## On the density of states near the Fermi level, surface energy and work function of films that contain ruthenium

For 12 films that contain ruthenium we list here the density of states near the Fermi level, surface energy and work function, which were obtained from calculations with PBE, carried out in GPAW.

```
crystal         crystal structure    film  DOS within 0.2 eV of the Fermi level (states/eV per atom)  surface energy (J/m²)  work function (eV)
BaCuRuAs2(100)              I-4m2   8.3 Å                                                        0.6                   0.63               3.539
NiPdRuSi6(100)               I4mm   7.8 Å                                                        0.3                   1.05               4.851
Ni2RuSi6(100)              I4/mmm   7.8 Å                                                        0.4                   1.24               4.763
Al4CoRu(11-20)               R-3m   4.1 Å                                                        0.6                   1.45               4.232
AlAgRhRu(110)               F-43m   8.7 Å                                                        1.5                   1.52               4.617
RuSi(110)               CsCl type   6.2 Å                                                        0.6                   1.65               4.858
TiAlNiRu(110)                P4mm   8.7 Å                                                        0.5                   1.84               4.491
FeRu(110)               CsCl type   4.2 Å                                                        1.5                   2.24               4.746
HfRu(110)               CsCl type   9.2 Å                                                        0.6                   2.27               4.408
TiRuSi(001)                  Pnma  14.5 Å                                                        0.8                   2.41               3.599
NiRu(110)                  P4/mmm  16.5 Å                                                        1.6                   2.50               4.877
RuMo(11-20)               WC type   5.5 Å                                                        1.2                   2.63               4.337
```

No clear connection between the surface energy and the work function can be made out in this table.